**Drude plasma energy and product of resistivity and mean free path of elemental crystals**

The table lists the Drude plasma energy and product of resistivity and mean free path of 12 elemental crystals, calculated with PW91 in FLEUR. Each structure had first been relaxed with PBEsol.

| crystal | structure | Drude plasma energy (eV) | resistivity × mean free path (×10⁻¹⁶ Ω m²) |
|---|---|---|---|
| Sr | bcc | 2.578 | 30.37 |
| Zr | hcp | 4.160 | 12.49 |
| Li | bcc | 6.719 | 9.44 |
| Mg | hcp | 7.752 | 9.43 |
| Au | fcc | 8.988 | 8.35 |
| Ag | fcc | 9.259 | 8.31 |
| Mo | bcc | 8.909 | 5.78 |
| Al | fcc | 12.462 | 5.03 |
| Pd | fcc | 7.422 | 4.16 |
| Nb | bcc | 9.411 | 3.84 |
| V | bcc | 8.446 | 3.34 |
| Rh | fcc | 10.250 | 3.20 |

The highest Drude plasma energy belongs to Al and the lowest Drude plasma energy to Sr. Where the Drude plasma energy is higher, the product of resistivity and mean free path is mostly smaller. Compare Au with Pd: the Drude plasma energy is 8.988 eV against 7.422 eV, so higher for Au, while the product of resistivity and mean free path of Au is larger, 8.35 ×10⁻¹⁶ Ω m² against 4.16 ×10⁻¹⁶ Ω m². Splitting the table, the 5 crystals that have the fcc structure give a mean Drude plasma energy of 9.676 eV, and the rest give 6.854 eV.